### A computational survey of transverse speed of sound, Young's modulus and band gap in crystals that contain caesium

We report the transverse speed of sound, Young's modulus and band gap of 10 crystals that contain caesium. All values were obtained from PBE calculations performed with VASP.

| crystal | structure | transverse speed of sound (km/s) | Young's modulus (GPa) | band gap (eV) |
|---|---|---|---|---|
| Cs2SnBr6 | Fm-3m | 1.002 | 10.33 | 1.5 |
| CsRbTeBr6 | F-43m | 1.061 | 11.18 | 2.1 |
| Cs2SnH6O6 | R-3 | 1.096 | 13.19 | 3.5 |
| Cs3KAg2Sb2 | Pm | 1.109 | 14.49 | 1.1 |
| CsRbAu2 | Heusler | 0.978 | 15.56 | 0.8 |
| CsSrI3 | cubic perovskite | 1.280 | 15.65 | 3.6 |
| Cs4IBr3 | Im-3m | 1.224 | 15.85 | 4.0 |
| Cs2Na2TeS | P2_1/m | 1.515 | 21.21 | 2.0 |
| CsRbF2 | R-3m | 1.668 | 29.22 | 5.4 |
| Cs2CdF4 | I4/mmm | 1.664 | 35.12 | 4.0 |

The largest band gap in the table, 5.4 eV, belongs to CsRbF2, and the smallest, 0.8 eV, to CsRbAu2. The band gap generally follows the transverse speed of sound, being larger in crystals whose transverse speed of sound is higher. A counterexample is given by Cs3KAg2Sb2 and CsRbTeBr6. With a transverse speed of sound of 1.109 km/s, Cs3KAg2Sb2 exceeds CsRbTeBr6 (1.061 km/s) in this respect, but its band gap, 1.1 eV, is smaller than the 2.1 eV found for CsRbTeBr6. Although Cs2SnH6O6 and Cs3KAg2Sb2 have nearly the same transverse speed of sound (1.096 km/s and 1.109 km/s), their band gap differs clearly, at 3.5 eV and 1.1 eV. As is usual for PBE, the computed band gaps should be expected to lie below measured gaps.